# Volume per atom and band gap of crystals that contain barium

This table records the volume per atom and band gap obtained for 12 crystals that contain barium. All values were calculated with r2SCAN+D3(BJ) in GPAW.

\begin{tabular}{lrrr}
\hline
crystal & structure & volume per atom (Å³) & band gap (eV) \\
\hline
BaAl4 & I4/mmm & 23.31 & 0.00 \\
BaCl2 & fluorite & 32.53 & 6.05 \\
BaAl2C2 & P-3m1 & 15.23 & 0.00 \\
BaCl2 & CdI2 type & 35.15 & 5.46 \\
BaCuTeF & P4/nmm & 22.57 & 1.19 \\
BaSe & rock salt & 36.32 & 2.30 \\
BaBr2 & P-62m & 33.90 & 4.32 \\
BaAlSi & P-6m2 & 27.58 & 0.00 \\
K2BaS2 & P-3m1 & 32.08 & 3.22 \\
BaSi2 & P6/mmm & 24.84 & 0.00 \\
BaCl2 & P-62m & 28.99 & 5.06 \\
BaI2 & P-62m & 42.06 & 3.43 \\
\hline
\end{tabular}

Of all entries, the volume per atom of BaI2 was largest (42.06 Å³), and that of BaAl2C2 was smallest (15.23 Å³). Crystals with a larger band gap mostly had a larger volume per atom as well. BaCl2 (fluorite) and BaI2 did not follow this tendency. BaCl2 (fluorite) had the larger band gap of the two (6.05 eV against 3.43 eV), but its volume per atom of 32.53 Å³ was smaller than the 42.06 Å³ of BaI2. For BaCl2 (P-62m) 28.99 Å³, BaBr2 33.90 Å³, BaI2 42.06 Å³, in which one element moved down its group, the volume per atom went up at every step. The mean volume per atom was 22.04 Å³ for the 3 crystals that contain aluminium, and 32.05 Å³ for the rest.